For 9 crystals that contain gold, the net spin moment per atom, density of states near the Fermi level and degree of spin polarisation near the Fermi level were calculated with r2SCAN, using VASP 6.6.1. The results are gathered in the table below. Before these calculations, the structures had been relaxed with another method, PBE. The mean atomic mass follows from the formula alone, so it is not among the calculated results.

```
crystal,structure,net moment per atom (μB),mean atomic mass (u),DOS within 0.2 eV of the Fermi level (states/eV per atom),degree of spin polarisation (%)
MnAuIr2,Pmm2,0.8,159,0.834,2.73
Cd3CoAgAu3,P4mm,0.2,137,0.293,8.19
Au4Ru,R-3m,0.3,178,0.491,22.95
CrAuSe2,P-3m1,0.8,102,0.214,39.54
Co3Au5,P4mm,0.7,145,0.529,44.66
Rb4CoAuC4,P-3m1,0.0,65,0.406,52.98
NiAgAuPd,Cm,0.2,117,0.712,57.74
MnCo2Au,Pmm2,1.9,92,0.831,63.67
ScNiAu2O4,P-3m1,0.1,70,0.341,80.99
```

There is a tendency in the table for the degree of spin polarisation near the Fermi level to be lower where the mean atomic mass is higher. An exception is MnCo2Au. Its mean atomic mass (92 u) is higher than that of Rb4CoAuC4 (65 u), while its degree of spin polarisation near the Fermi level (63.67 %) is higher than that of Rb4CoAuC4 (52.98 %). The degree of spin polarisation near the Fermi level ranges from 2.73 % for MnAuIr2 to 80.99 % for ScNiAu2O4.